Crystals of space group P-1 that contain oxygen: lattice parameter b, band gap and density

This table lists the lattice parameter b, band gap and density of 15 crystals of space group P-1 that contain oxygen. All values were calculated with LDA in VASP.

<table>
<tr><th>crystal</th><th>b (Å)</th><th>band gap (eV)</th><th>density (g/cm³)</th></tr>
<tr><td>CsZnBP2O8</td><td>7.67</td><td>5.175</td><td>3.74</td></tr>
<tr><td>Ca4Hf3SnO12</td><td>5.66</td><td>4.399</td><td>6.89</td></tr>
<tr><td>KLi4NbO5</td><td>5.80</td><td>4.060</td><td>3.51</td></tr>
<tr><td>Sc2TaNbO8</td><td>5.61</td><td>3.710</td><td>6.03</td></tr>
<tr><td>CsZnBAs2O8</td><td>7.82</td><td>3.582</td><td>4.27</td></tr>
<tr><td>Ca4HfSn3O12</td><td>5.65</td><td>3.437</td><td>6.10</td></tr>
<tr><td>HfSiGeSnO8</td><td>5.42</td><td>2.323</td><td>7.12</td></tr>
<tr><td>HfGe2SnO8</td><td>5.44</td><td>2.208</td><td>7.48</td></tr>
<tr><td>TaVCdO6</td><td>6.78</td><td>2.110</td><td>6.67</td></tr>
<tr><td>HfGeSn2O8</td><td>5.58</td><td>2.061</td><td>7.56</td></tr>
<tr><td>ZrHfSiGeO8</td><td>5.45</td><td>1.440</td><td>6.64</td></tr>
<tr><td>HfSiGePbO8</td><td>5.48</td><td>1.394</td><td>8.01</td></tr>
<tr><td>VCdAsO6</td><td>6.63</td><td>1.288</td><td>5.46</td></tr>
<tr><td>VCdBiO6</td><td>6.79</td><td>0.681</td><td>6.68</td></tr>
<tr><td>HfWSiGeO8</td><td>5.38</td><td>0.000</td><td>8.20</td></tr>
</table>

The largest lattice parameter b here is that of CsZnBAs2O8, 7.82 Å, and the smallest is that of HfWSiGeO8, 5.38 Å. The density and the lattice parameter b mostly move in opposite directions: a higher density usually comes with a smaller lattice parameter b.

VCdBiO6 and Sc2TaNbO8 go against this tendency. VCdBiO6 has the higher density of the two (6.68 g/cm³ against 6.03 g/cm³), yet its lattice parameter b (6.79 Å) is larger than that of Sc2TaNbO8 (5.61 Å). The density is almost the same for ZrHfSiGeO8 (6.64 g/cm³) and VCdBiO6 (6.68 g/cm³), yet the lattice parameter b differs clearly, 5.45 Å against 6.79 Å.